## Point defects in crystals that contain molybdenum: defect formation energy, outward shift of the neighbours and maximum shift of a host atom

Here we collect the defect formation energy, outward shift of the neighbours and maximum shift of a host atom of 15 point defects in crystals that contain molybdenum. The values come from calculations with r2SCAN, run in VASP.

| crystal | crystal structure | defect | defect formation energy (eV) | mean outward shift of neighbours (Å) | max. shift of a host atom (Å) |
|---|---|---|---|---|---|
| NbCr2MoN2 | P4mm | N vacancy (next to 1 Cr, 4 Mo and 1 Nb), cell of 23 atoms | 1.090 | −0.134 | 0.2 |
| W2Mo2Si5Ge3 | Pm | Mo vacancy (next to 5 Ge and 5 Si), cell of 23 atoms | 3.127 | −0.050 | 0.1 |
| TaW6Mo | R-3m | Mo vacancy, cell of 31 atoms | 4.250 | −0.031 | 0.0 |
| WMoSi2Ge2 | P4mm | Mo vacancy, cell of 23 atoms | 3.433 | −0.029 | 0.1 |
| Nb2W2Mo | I4/mmm | Mo-on-Nb antisite, cell of 25 atoms | 0.118 | −0.021 | 0.0 |
| Nb3MoN4 | P-6m2 | Mo-on-Nb antisite (site 2 of 2), cell of 32 atoms | 2.049 | −0.020 | 0.0 |
| WMo3Si4Ge4 | P4mm | Si vacancy (next to 4 Ge, 5 Mo and 1 Si), cell of 23 atoms | 2.458 | −0.013 | 0.1 |
| Al5Mo | P6_322 | Mo vacancy, cell of 47 atoms | 1.700 | 0.006 | 0.1 |
| Mo2AlN | P6_3/mmc | Al-on-Mo antisite, cell of 32 atoms | −0.595 | 0.008 | 0.0 |
| TiTaAl12Mo2 | I4/mmm | Ta-on-Mo antisite, cell of 32 atoms | −0.225 | 0.008 | 0.0 |
| AlFe2Mo | I4/mmm | Al-on-Mo antisite, cell of 32 atoms | −0.255 | 0.014 | 0.0 |
| TaWMoSi6 | Cm | W-on-Si antisite (next to 2 Mo, 5 Si and 3 Ta), cell of 27 atoms | 2.968 | 0.023 | 0.0 |
| TaMoN2 | P-3m1 | Ta vacancy, cell of 35 atoms | 1.289 | 0.023 | 0.1 |
| ReMoTe2S2 | Imm2 | Te vacancy (next to 1 Mo and 2 Re), cell of 23 atoms | 2.131 | 0.062 | 0.1 |
| W2MoS6 | – | Mo vacancy, sheet, cell of 35 atoms | 7.003 | 0.073 | 0.1 |

In this set, the maximum shift of a host atom does not follow the outward shift of the neighbours in any clear way. The outward shift of the neighbours ranges from −0.134 Å for the N vacancy in NbCr2MoN2 to 0.073 Å for the Mo vacancy in W2MoS6.